# Calculated longitudinal speed of sound, band gap, Debye temperature and elastic constant C44 of crystals of four elements

Calculations with r2SCAN in the unnamed code supplied the longitudinal speed of sound, band gap, Debye temperature and elastic constant C44 shown below for 18 crystals of four elements.

| crystal | structure | longitudinal speed of sound (km/s) | band gap (eV) | elastic Debye temperature (K) | C44 (GPa) |
|---|---|---|---|---|---|
| MgZnHgTe3 | P3m1 | 3.3 | 0.76 | 174.23 | 13.66 |
| Mg2Zn2SeS3 | P3m1 | 5.4 | 2.45 | 329.31 | 21.41 |
| Ga6Sb3As2P | P3m1 | 4.6 | 0.00 | 304.87 | 35.46 |
| AlGaInP3 | P6_3mc | 6.1 | 1.41 | 404.76 | 36.39 |
| Al3AsPN | P3m1 | 7.1 | 0.00 | 484.35 | 45.12 |
| CaLa2MnO6 | R-3 | 6.0 | 3.09 | 427.30 | 47.30 |
| ZrMnIrGe | F-43m | 5.3 | 0.79 | 371.88 | 80.84 |
| MgSc2HfO6 | R3 | 7.2 | 5.13 | 574.24 | 84.86 |
| KLaSn2O6 | Fm-3m | 6.9 | 2.30 | 553.36 | 90.55 |
| GaPb2SbO6 | P4/mmm | 5.7 | 1.40 | 457.11 | 92.42 |
| LuSc2AlO6 | R3 | 7.4 | 4.93 | 588.84 | 93.44 |
| LaYGa2O6 | P4/mmm | 7.2 | 3.56 | 602.96 | 112.51 |
| Sr3Ti2RuO9 | P-3m1 | 7.8 | 0.00 | 636.61 | 113.41 |
| Hf2WCN2 | P3m1 | 6.1 | 0.00 | 522.37 | 130.13 |
| YSc2InN4 | I4/mmm | 7.9 | 1.03 | 661.88 | 135.06 |
| ZrAl2W3C2 | P3m1 | 5.8 | 0.00 | 461.54 | 152.71 |
| Nb2VCN2 | P-6m2 | 8.7 | 0.00 | 770.05 | 159.61 |
| HfTi2C2N | I4mm | 8.1 | 0.00 | 747.62 | 201.31 |

There is a general tendency for the elastic constant C44 to be higher in crystals with a higher Debye temperature. The tendency does not hold for LuSc2AlO6 and ZrAl2W3C2. With a Debye temperature of 588.84 K, LuSc2AlO6 exceeds ZrAl2W3C2 (461.54 K), while its elastic constant C44 of 93.44 GPa is lower than the 152.71 GPa of ZrAl2W3C2. The elastic constant C44 is highest for HfTi2C2N and lowest for MgZnHgTe3, the two values being 201.31 GPa and 13.66 GPa. A mean elastic constant C44 of 160.94 GPa is found for the 4 crystals that contain carbon, and one of 71.60 GPa for the remainder.